### Computed distance to the site's neighbours, substitution energy and change in volume per atom of point defects in crystals that contain indium

The following 10 point defects in crystals that contain indium were calculated with PET-OMat-S. The program was UPET. The table shows their distance to the site's neighbours, substitution energy and change in volume per atom.

```
crystal,crystal structure,defect,mean distance to neighbours (Å),substitution energy (eV),change in volume (%)
GaInSb2,R3m,"Cd-doped, cell of 28 atoms",2.80,0.35,-0.4
Ga5InAs4P2,P3m1,"Zn-doped, cell of 36 atoms",2.47,0.42,-0.4
In2SbAs,P-4m2,"Sn-doped, cell of 32 atoms",2.83,0.85,1.2
Ti2InN,P6_3/mmc,"Sn-doped, cell of 32 atoms",2.52,4.05,2.8
CuInS2,P6_3/mmc,"Ge-doped, cell of 32 atoms",2.62,1.29,-0.8
GaIn2Te3,P-3m1,"Sn-doped, cell of 24 atoms",3.14,-0.17,2.3
In2AsP,Pmn2_1,"Sb-doped, cell of 32 atoms",2.81,0.44,1.4
InGaZnO4,R3m,"Ir-doped, cell of 28 atoms",2.05,5.75,1.8
MgIn2,I4/mmm,"Pb-doped, cell of 27 atoms",3.31,0.36,2.3
Sc3InN4,I4/mmm,"Pb-doped, cell of 32 atoms",2.37,2.15,1.5
```

The change in volume per atom reaches its maximum for Sn-doped Ti2InN and its minimum for Ge-doped CuInS2. The two values are 2.8 % and -0.8 %. No clear connection between the change in volume per atom and the distance to the site's neighbours can be seen here. We treat neutral defects only. The energies assume that atoms are exchanged with the pure elements.